Crystals of three elements: volume per atom, density and density of states near the Fermi level

For 14 crystals of three elements, the volume per atom, density and density of states near the Fermi level given here were calculated with RPBE, using SIESTA. No calculation enters the mean atomic mass, which is determined by the formula of each crystal.

| crystal | structure | volume per atom (Å³) | density (g/cm³) | mean atomic mass (u) | DOS within 0.2 eV of the Fermi level (states/eV per atom) |
|---|---|---|---|---|---|
| Ga2SbP | P3m1 | 26.59 | 4.6 | 73.05 | 0.1 |
| Sc6BiSb | P-6m2 | 24.04 | 5.2 | 75.06 | 1.4 |
| NiAs2Se6 | P-31m | 23.24 | 5.4 | 75.82 | 0.9 |
| BaNbO3 | cubic perovskite | 14.40 | 6.4 | 55.65 | 0.3 |
| TiNi2B | Heusler | 10.91 | 6.7 | 44.02 | 0.8 |
| SrHfSb6 | Cm | 30.74 | 6.7 | 124.58 | 0.5 |
| Al2NiRu | P4/mmm | 13.11 | 6.8 | 53.43 | 0.4 |
| Cr3GaN | Pm-3m | 11.44 | 7.0 | 47.94 | 1.1 |
| TiMoN2 | P4/mmm | 10.09 | 7.1 | 42.96 | 0.6 |
| Mo2SiGe3 | Amm2 | 15.41 | 7.9 | 72.98 | 0.2 |
| HfNi2Si2 | I4/mmm | 13.92 | 8.4 | 70.41 | 0.5 |
| NbMoN2 | P6_3/mmc | 10.68 | 8.4 | 54.22 | 0.3 |
| VWN2 | Imm2 | 9.70 | 11.2 | 65.70 | 0.5 |
| NbWMo | I4mm | 16.86 | 12.2 | 124.23 | 0.4 |

Crystals with a higher mean atomic mass tend, on the whole, to have a larger volume per atom as well. One departure from this pattern concerns VWN2 and Cr3GaN. The mean atomic mass of VWN2 is higher (65.70 u against 47.94 u), while its volume per atom is smaller (9.70 Å³ against 11.44 Å³).

NbWMo and Ga2SbP likewise depart from the tendency: NbWMo has the higher mean atomic mass (124.23 u against 73.05 u), but its volume per atom of 16.86 Å³ is smaller than that of Ga2SbP, which is 26.59 Å³. With almost equal mean atomic mass, namely 73.05 u for Ga2SbP and 72.98 u for Mo2SiGe3, the two crystals nevertheless show a clear difference in volume per atom: 26.59 Å³ and 15.41 Å³.